Crystals of space group P3m1 that contain sulfur and their minimum direct gaps

Table entries give the minimum direct gaps for 12 crystals of space group P3m1 that contain sulfur. These values come from LDA calculations carried out in FLEUR. Each crystal structure had first been relaxed using r2SCAN. The mean atomic mass is not a calculated result. It follows directly from the chemical formula.

| crystal | minimum direct gap (eV) | mean atomic mass (u) |
|---|---|---|
| Pb3TeSeS | 0.45 | 143 |
| Cd4Se3S | 0.38 | 90 |
| Ge3TeSeS | 0.63 | 76 |
| Mg2Cd4Se3S3 | 0.80 | 69 |
| Zn2CdSeS2 | 0.96 | 64 |
| Zn2SeS | 1.29 | 60 |
| Zn2CdS3 | 1.20 | 57 |
| Zn5CdS6 | 1.38 | 53 |
| Mg3CdTeS3 | 0.78 | 51 |
| AlAgS2 | 1.67 | 50 |
| MgZn2SeS2 | 1.49 | 50 |
| Zn2BeSeS2 | 1.78 | 47 |

The minimum direct gap ranges from 0.38 eV for Cd4Se3S to 1.78 eV for Zn2BeSeS2. In general, the minimum direct gap falls as the mean atomic mass rises, though not in every case.

The tendency does not hold for Zn2SeS and Mg3CdTeS3. Of the two, Zn2SeS has the higher mean atomic mass, at 60 u compared with 51 u. Its minimum direct gap, however, is larger: 1.29 eV compared with 0.78 eV. The 3 crystals that contain tellurium have a mean minimum direct gap of 0.62 eV. For the others, the mean is 1.22 eV. Not all of these crystals are necessarily possible to make. Calculations of this kind cannot show this, and some crystals exist only on paper.